**Results for crystals of two elements: maximum atomic spin moment and Fermi velocity**

Here we have 13 crystals of two elements. Their maximum atomic spin moment and Fermi velocity were computed with rev-vdW-DF2, using VASP. For the structures, we relied on a prior relaxation with PBEsol.

```
crystal  structure  max. spin moment of an atom (μB)  mean Fermi velocity (×10⁵ m/s)
HfCo     CsCl type                             0.677                           3.616
AlCo          R-3m                             0.589                           3.499
CoGe          R-3m                             0.209                           3.434
CoCu          R-3m                             1.528                           3.350
NiAg          R-3m                             0.291                           3.281
NiPt        P4/mmm                             0.655                           3.179
CoCu     CsCl type                             1.392                           3.157
FeCo3       P4/mmm                             2.377                           3.157
Fe3Sn        Fm-3m                             2.533                           3.145
CoCu          C2/m                             1.506                           2.962
NiAg        P4/mmm                             0.293                           2.883
NiAg     CsCl type                             0.237                           2.376
VCo3        I4/mmm                             0.906                           2.313
```

Knowing the Fermi velocity of a crystal here tells you little about its maximum atomic spin moment. The largest maximum atomic spin moment in the table belongs to Fe3Sn (2.533 μB), the smallest to CoGe (0.209 μB).